We calculated the gap between filled and empty levels and maximum atomic spin moment of 12 point defects in crystals that contain lithium with PBEsol, running CP2K, and the values are set out in the table below. Before these calculations, the structures had been relaxed with a different method, PBE.

| crystal | crystal structure | defect | gap between filled and empty levels (eV) | max. spin moment of an atom (μB) |
|---|---|---|---|---|
| Li8HfO6 | R-3 | 16.7% N | 0.37 | 0.9 |
| Li2S | Immm | Li-on-S antisite, +3.6% biaxial strain in the (110) plane, cell of 24 atoms | 0.00 | 0.3 |
| KNaLi2Se2 | P4mm | 25% P, +1% biaxial strain in the (001) plane | 0.00 | 0.7 |
| Li2BrCl | P4/mmm | Li interstitial, cell of 33 atoms | 0.46 | 0.9 |
| LiNbO3 | R-3 | Pb-doped, cell of 40 atoms | 0.14 | 0.5 |
| Li2TaNbO6 | R3 | Ta vacancy, cell of 39 atoms | 0.00 | 1.0 |
| NaLiBrCl | R3m | S-doped, −1.5% biaxial strain in the (0001) plane, cell of 28 atoms | 0.00 | 0.8 |
| Li2ZrTeO6 | R3 | Nb-doped, cell of 40 atoms | 0.00 | 0.2 |
| Li2TiWO6 | R3 | Li-on-Ti antisite, cell of 40 atoms | 0.30 | 0.8 |
| BaLi4Se2I2 | P4/mmm | Bi-doped, cell of 36 atoms | 0.34 | 0.8 |
| LiIO3 | P6_3 | I vacancy, cell of 29 atoms | 1.13 | 0.4 |
| Li2GeTeO6 | R3 | Te vacancy, cell of 39 atoms | 0.40 | 0.8 |

The gap between filled and empty levels and the maximum atomic spin moment did not show any clear connection here.